The table below lists mean nearest-neighbour distance and band gap for 16 crystals that contain zinc, calculated with PBE+D3 in SIESTA 5.4.2. The mean atomic mass in the table is not a result of the calculations. It follows directly from the chemical formula.

```
crystal       structure  mean nearest-neighbour distance (Å)  band gap (eV)  mean atomic mass (u)
MgZn2O3              Cm                               1.9882            1.6                 33.84
MgZnO2              R3m                               1.9907            1.8                 30.42
LiZnN      half-Heusler                               2.1103            0.7                 28.78
MgZnO2           P4/mmm                               2.1314            1.6                 30.42
MgZnF4         I4_1/amd                               2.1642            4.6                 27.61
ZnS              P6_222                               2.3891            1.8                 48.72
ZnCd3S4           P-43m                               2.4119            1.5                 66.36
ZnSe           wurtzite                               2.4724            1.5                 72.18
ZnCdSe2           P-4m2                               2.5053            1.0                 83.93
Zn3Te2Se         Cmc2_1                               2.5740            1.1                 88.39
Mg5ZnS6          P4/mmm                               2.5766            1.4                 31.61
ZnGa2Te4           Aem2                               2.6495            0.9                102.18
ZnGa2Te4            I-4                               2.6633            1.1                102.18
ZnGa2Te4          I-42m                               2.6682            0.5                102.18
Mg2Zn3Te5           R3m                               2.7098            1.5                 88.28
ZnHg4Te5          I-4m2                               2.8110            0.0                150.57
```

Among these crystals the mean nearest-neighbour distance is largest for ZnHg4Te5 (2.8110 Å) and smallest for MgZn2O3 (1.9882 Å). In general, the mean atomic mass is higher where the mean nearest-neighbour distance is larger.

An exception is found in MgZnF4 and MgZn2O3: the mean nearest-neighbour distance of MgZnF4 is larger (2.1642 Å against 1.9882 Å), but its mean atomic mass of 27.61 u is lower than the 33.84 u of MgZn2O3. With a mean nearest-neighbour distance of 2.5740 Å, Zn3Te2Se is close to Mg5ZnS6 (2.5766 Å). The mean atomic mass of the two is nonetheless quite different, 88.39 u for Zn3Te2Se and 31.61 u for Mg5ZnS6.